The table lists the minimum optical phonon frequency, maximum zone-centre phonon frequency without LO shift and volume per atom of 10 crystals of three elements, calculated with PBEsol in SIESTA 5.4.2.

```
crystal,structure,min. optical phonon at Γ (cm⁻¹),"max. phonon at Γ, no LO shift (cm⁻¹)",volume per atom (Å³)
CdPbTe2,P3m1,10.59,149,40.09
Zn2PbBi,Pm,52.92,183,23.13
AlInPt6,P4/mmm,75.03,265,15.30
CsCrS2,R-3m,75.19,313,21.89
SiGe2Pb,P-4m2,48.05,353,26.39
LuTaS2,P-6m2,-42.57,414,20.20
Ti5V3Si8,Cmmm,89.74,418,13.66
KNbO3,Amm2,-60.90,568,12.82
BeGeP2,I-42d,133.82,621,17.37
LiTaO2,P6_3/mmc,56.94,698,9.45
```

On the whole, the maximum zone-centre phonon frequency without LO shift and the volume per atom move in opposite directions: where the maximum zone-centre phonon frequency without LO shift is higher, the volume per atom is mostly smaller. Compare SiGe2Pb with AlInPt6: the maximum zone-centre phonon frequency without LO shift is higher for SiGe2Pb (353 cm⁻¹) than for AlInPt6 (265 cm⁻¹), while the volume per atom of SiGe2Pb (26.39 Å³) is larger than that of AlInPt6 (15.30 Å³). This is an exception to the tendency. The tendency is broken once more by BeGeP2 and Ti5V3Si8. For BeGeP2 we find a maximum zone-centre phonon frequency without LO shift of 621 cm⁻¹, and for Ti5V3Si8 one of 418 cm⁻¹, so BeGeP2 has the higher maximum zone-centre phonon frequency without LO shift. Its volume per atom, however, is 17.37 Å³ and therefore larger than the 13.66 Å³ found for Ti5V3Si8.

Negative entries in the phonon table are the way imaginary frequencies are written. Where one appears, the structure is not stable as given.